Crystals of space group R3m that contain antimony and their calculated formation energy and minimum optical phonon frequency

For 9 crystals of space group R3m that contain antimony, I computed the formation energy and minimum optical phonon frequency with Quantum ESPRESSO 7.5 at the PBE level, and the results are collected in the following table.

```
crystal   formation energy (eV/atom)  min. optical phonon at Γ (cm⁻¹)
AlSbPN                        -0.016                              114
GaBSbP                        -0.045                               85
InBSbP                         0.115                               65
CuSbSO                        -0.489                               62
AlGaSbAs                      -0.272                               56
GaAlSb2                       -0.169                               46
InAlSb2                       -0.134                               40
AlInBiSb                      -0.038                               33
TiPbSb2                        0.129                               24
```

Of the crystals in the table, AlSbPN has the highest minimum optical phonon frequency (114 cm⁻¹) and TiPbSb2 the lowest (24 cm⁻¹). Across this set, the formation energy gives no reliable indication of the minimum optical phonon frequency. Averaged over the 3 crystals that contain phosphorus, the minimum optical phonon frequency is 88 cm⁻¹. For the rest of the table, the mean is 44 cm⁻¹. Such calculations cannot establish that all of these crystals can be made. Some of them have only been described on paper.